For this sheet I ran PBEsol calculations in VASP on 9 point defects in crystals that contain boron. The table gives the resulting substitution energy and maximum atomic spin moment.

| crystal | crystal structure | defect | substitution energy (eV) | max. spin moment of an atom (μB) |
|---|---|---|---|---|
| MnB2 | P6/mmm | Hf-doped, cell of 24 atoms | -0.808 | 2.24 |
| FeNi3B4 | Pm | Co-doped, cell of 32 atoms | 0.096 | 0.55 |
| Fe2B | I4/mcm | Ni-doped, cell of 24 atoms | 0.216 | 1.87 |
| Mn2AlB2 | Cmmm | Mo-doped, cell of 25 atoms | 0.598 | 0.51 |
| Fe5SiB2 | I4/mcm | Ge-doped, cell of 32 atoms | 0.983 | 1.88 |
| Fe2MoB4 | Immm | Re-doped, cell of 35 atoms | 1.230 | 0.63 |
| AlB5N6 | R3 | O-doped, cell of 48 atoms | 1.270 | 0.32 |
| VBS4 | I-4 | Ge-doped, cell of 30 atoms | 1.341 | 0.08 |
| GaBN2 | P3m1 | Pb-doped, cell of 48 atoms | 6.258 | 0.27 |

The maximum atomic spin moment is largest for Hf-doped MnB2, with 2.24 μB, and smallest for Ge-doped VBS4, with 0.08 μB. Crystals with a larger maximum atomic spin moment mostly have a lower substitution energy. I note an exception in Ge-doped Fe5SiB2 and Co-doped FeNi3B4: Ge-doped Fe5SiB2 has the larger maximum atomic spin moment (1.88 μB, against 0.55 μB for Co-doped FeNi3B4), while its substitution energy of 0.983 eV is higher than the 0.096 eV of Co-doped FeNi3B4.

Each defect is neutral, and any atom added or removed is exchanged with its pure element.